Table 1 lists the density and mean nearest-neighbour distance of 6 crystals of space group P1 that contain phosphorus, calculated at the PET-OMAD-S level with UPET. The column of mean atomic masses follows from the composition alone and required no calculation.

| crystal | density (g/cm³) | mean nearest-neighbour distance (Å) | mean atomic mass (u) |
|---|---|---|---|
| Nb8As7P | 7.929 | 2.5719 | 81.17 |
| CdGeAsP | 4.998 | 2.4038 | 72.73 |
| Ga5SbP6 | 4.378 | 2.3657 | 54.68 |
| GaIn5As2P4 | 5.012 | 2.4846 | 76.46 |
| AlGa10SbP12 | 4.062 | 2.3652 | 50.74 |
| In4B2As5P | 5.568 | 2.2362 | 73.87 |

There is a clear tendency for the density to be higher in crystals whose mean atomic mass is higher. One departure from this trend involves GaIn5As2P4 and In4B2As5P: although the mean atomic mass of GaIn5As2P4 is higher (76.46 u versus 73.87 u), its density, 5.012 g/cm³, is lower than that of In4B2As5P, 5.568 g/cm³.

GaIn5As2P4 is less dense than In4B2As5P even though its atoms are heavier on average. The reason is the volume per atom, 25.331 Å³ for GaIn5As2P4 against 22.030 Å³ for In4B2As5P, which enters the density as the divisor of the mean atomic mass. Of all entries, Nb8As7P has the highest density (7.929 g/cm³) and AlGa10SbP12 the lowest (4.062 g/cm³). The 3 crystals that contain gallium have a mean density of 4.484 g/cm³, compared with 6.165 g/cm³ for the rest.